Here we look at 17 films with (11-20) faces. The table shows their surface energy, density of states near the Fermi level and band gap. We calculated these values with PBE, using Quantum ESPRESSO 7.5.

```
crystal          crystal structure    film  surface energy (J/m²)  DOS within 0.2 eV of the Fermi level (states/eV per atom)  band gap (eV)
Ni2PtSi6(11-20)              P-3m1   7.9 Å                  0.975                                                      0.262            0.0
LuScBiSb(11-20)                R3m   8.6 Å                  0.935                                                      0.293            0.0
WSiC2(11-20)                  P3m1   7.8 Å                  1.981                                                      0.380            0.0
PdPtSbI(11-20)                P3m1   8.5 Å                  0.342                                                      0.436            0.0
ZrHfC2(11-20)                 R-3m   5.0 Å                  3.494                                                      0.489            0.0
Ca2P(11-20)                   R-3m  14.6 Å                  0.638                                                      0.495            0.0
WMoN2(11-20)              P6_3/mmc   4.3 Å                  2.410                                                      0.546            0.0
TaNbCN(11-20)                  R3m   6.3 Å                  2.704                                                      0.563            0.0
PtTeSe(11-20)                P-3m1   7.8 Å                  0.699                                                      0.580            0.0
TaNbC2(11-20)                 R-3m   4.7 Å                  3.281                                                      0.596            0.0
VMnN2(11-20)                  R-3m   4.3 Å                  1.629                                                      0.610            0.0
GeSn(11-20)              NiAs type   4.1 Å                  0.371                                                      0.620            0.0
AlNiCu2(11-20)                P3m1   6.7 Å                  1.465                                                      0.624            0.0
NbVCN(11-20)                  P3m1   5.8 Å                  2.528                                                      0.776            0.0
Cu2Pt(11-20)                 P-3m1   4.0 Å                  1.788                                                      0.845            0.0
CoPdSeO(11-20)                 R3m   4.8 Å                  0.577                                                      1.048            0.0
IrRu(11-20)                WC type   9.6 Å                  3.303                                                      1.439            0.0
```

The surface energy and the density of states near the Fermi level do not follow each other in any clear way. Knowing one does not tell you the other in this table. Which crystal has the highest surface energy? The answer is ZrHfC2(11-20), with 3.494 J/m². The lowest surface energy is found for PdPtSbI(11-20), with 0.342 J/m². A similar surface energy does not mean a similar density of states near the Fermi level. TaNbC2(11-20) has 3.281 J/m² and IrRu(11-20) has 3.303 J/m². Yet their density of states near the Fermi level values are 0.596 states/eV per atom and 1.439 states/eV per atom.